**Point defects in crystals that contain tantalum: maximum shift of a host atom and outward shift of the neighbours**

The table below lists 15 point defects in crystals that contain tantalum with their maximum shift of a host atom and outward shift of the neighbours, all calculated with PBE+D3(BJ) in VASP 6.6.1.

```
crystal      crystal structure                                               defect  max. shift of a host atom (Å)  mean outward shift of neighbours (Å)
TaNb3Se8                  P3m1           Se vacancy (site 2 of 8), cell of 35 atoms                          0.638                                   0.3
Ta2Mo2Se3S5                 Pm  Mo vacancy (next to 5 S and 1 Se), cell of 23 atoms                          0.635                                   0.1
TaS2                  P6_3/mmc                          S vacancy, cell of 23 atoms                          0.415                                   0.2
TaMoSe2S2                  R3m          Se vacancy (next to 3 Ta), cell of 23 atoms                          0.339                                   0.2
TaNb3S8                   P2/m            S vacancy (site 1 of 4), cell of 23 atoms                          0.308                                   0.3
TaWSe3S                   P3m1                    S-on-W antisite, cell of 24 atoms                          0.174                                   0.1
TaWS4                    P-3m1                    S-on-W antisite, cell of 36 atoms                          0.153                                   0.1
TaNbTe2Se2               P-6m2                  Te-on-Se antisite, cell of 24 atoms                          0.115                                   0.1
TaWSe2S2                  P3m1           S vacancy (next to 3 Ta), cell of 23 atoms                          0.108                                  −0.1
Ta2Se3S                   P3m1                          S vacancy, cell of 23 atoms                          0.104                                  −0.1
TaW2MoS8                  P3m1      S-on-W antisite (site 2 of 2), cell of 36 atoms                          0.103                                   0.1
Ta2WMoSe8                 Pmm2           Ta vacancy (site 2 of 2), cell of 23 atoms                          0.085                                   0.0
TaVSe4                   P-6m2                          V vacancy, cell of 23 atoms                          0.076                                   0.0
TaMoS4                   P-6m2           S vacancy (next to 3 Mo), cell of 23 atoms                          0.058                                   0.0
Ta2W2SeS7                 P3m1     Se-on-S antisite (site 7 of 7), cell of 36 atoms                          0.049                                   0.0
```

Crystals with a larger maximum shift of a host atom mostly have a larger outward shift of the neighbours as well, although this is a tendency rather than a strict rule. Compare the Mo vacancy in Ta2Mo2Se3S5 with the S vacancy in TaNb3S8. Although the maximum shift of a host atom of the Mo vacancy in Ta2Mo2Se3S5 (0.635 Å) is larger than that of the S vacancy in TaNb3S8 (0.308 Å), the outward shift of the neighbours of the Mo vacancy in Ta2Mo2Se3S5 (0.1 Å) is smaller than that of the S vacancy in TaNb3S8 (0.3 Å).